Results for point defects in crystals that contain indium: distance to the site's neighbours and change in volume per atom

The following table summarises distance to the site's neighbours and change in volume per atom for 15 point defects in crystals that contain indium. The values were computed in VASP at the PBE level.

| crystal | crystal structure | defect | mean distance to neighbours (Å) | change in volume (%) |
|---|---|---|---|---|
| InBr | Cmcm | Hg-doped, cell of 24 atoms | 3.364 | −3.71 |
| InSb | wurtzite | 25% Pb | 3.030 | 4.80 |
| InTe | I4/mcm | 25% Br | 2.899 | −0.03 |
| GaInSb2 | Cm | 8.33% Te | 2.885 | 1.44 |
| GaInTe2 | R-3m | 25% As | 2.821 | −6.96 |
| Ga3In4As6P | R3m | 8.33% Pb | 2.768 | 1.12 |
| Mn2AlInGe2 | P4mm | 12.5% Si | 2.670 | −1.15 |
| AlGa2In2As5 | R3m | Cd-doped, cell of 40 atoms | 2.643 | 0.71 |
| Al3InAs2P2 | Pm | Si-doped, +2.4% biaxial strain in the (001) plane, cell of 32 atoms | 2.516 | 0.11 |
| AlGa2In2P5 | R3m | 5% Si | 2.505 | 0.27 |
| Ga2InBP4 | P3m1 | Sn-doped, cell of 32 atoms | 2.497 | 0.58 |
| LiInO2 | I4_1/amd | Hg-doped, cell of 32 atoms | 2.354 | 2.77 |
| YSc2InN4 | I-4m2 | C-doped, cell of 32 atoms | 2.348 | 0.68 |
| ScZnInO4 | R3m | 25% Li | 2.108 | −0.26 |
| YGa6InN8 | P-42m | Zn-doped, cell of 32 atoms | 2.074 | 0.35 |

No clear relation between the change in volume per atom and the distance to the site's neighbours is found in this table. At the ends of the range of the change in volume per atom stand InSb with 25% Pb (4.80 %) and GaInTe2 with 25% As (−6.96 %).